Here 17 crystals that contain arsenic are set out with their elastic constant C11, elastic constant C44 and volume per atom. None of these figures is measured: each was computed with PET-OMAD-S+D3(BJ) in UPET 0.3.1.

| crystal | C11 (GPa) | C44 (GPa) | volume per atom (Å³) |
|---|---|---|---|
| Mg4AsBr5 (P-62m) | 40.5 | 16 | 27.430 |
| InAs (wurtzite) | 92.3 | 21 | 27.369 |
| AlIn4As5 (R3m) | 102.5 | 23 | 26.296 |
| Ga4InSb3As2 (I-4m2) | 95.4 | 32 | 26.293 |
| Al2InSbAs2 (I-4m2) | 107.3 | 39 | 25.821 |
| AlIn2As3 (P3m1) | 105.3 | 24 | 25.590 |
| Mg4AsBr3Cl2 (P-62m) | 47.4 | 17 | 25.206 |
| Al2SbAs (P3m1) | 101.5 | 25 | 25.094 |
| Ga2SbAs (P-4m2) | 112.0 | 46 | 24.658 |
| Mg4AsCl5 (P-62m) | 50.9 | 17 | 23.904 |
| Ga7Sb2As5 (R3m) | 114.2 | 30 | 23.501 |
| AsPTe2Se (R3m) | 98.8 | 33 | 22.981 |
| Al2AsP (P-4m2) | 140.1 | 51 | 21.061 |
| Ga2AsP (P-4m2) | 137.7 | 53 | 20.729 |
| Al4Ga3As6N (R3m) | 104.9 | 29 | 20.328 |
| GaInAsN (P3m1) | 129.5 | 24 | 18.407 |
| B5SbAs2P2 (I-4m2) | 299.2 | 125 | 13.197 |

Of all the crystals listed, B5SbAs2P2 has the highest elastic constant C44 (125 GPa) and Mg4AsBr5 the lowest (16 GPa). As a general tendency, where the elastic constant C11 is higher, the elastic constant C44 is higher too.

Compare GaInAsN with AsPTe2Se: GaInAsN has the higher elastic constant C11, 129.5 GPa as against 98.8 GPa, and yet its elastic constant C44 (24 GPa) is lower than that of AsPTe2Se (33 GPa). Splitting the table, the mean elastic constant C44 is 66 GPa for the 4 crystals that contain phosphorus and 26 GPa for the remaining ones.

Calculations of this sort leave open whether all of these crystals can be made. Some of them exist only on paper.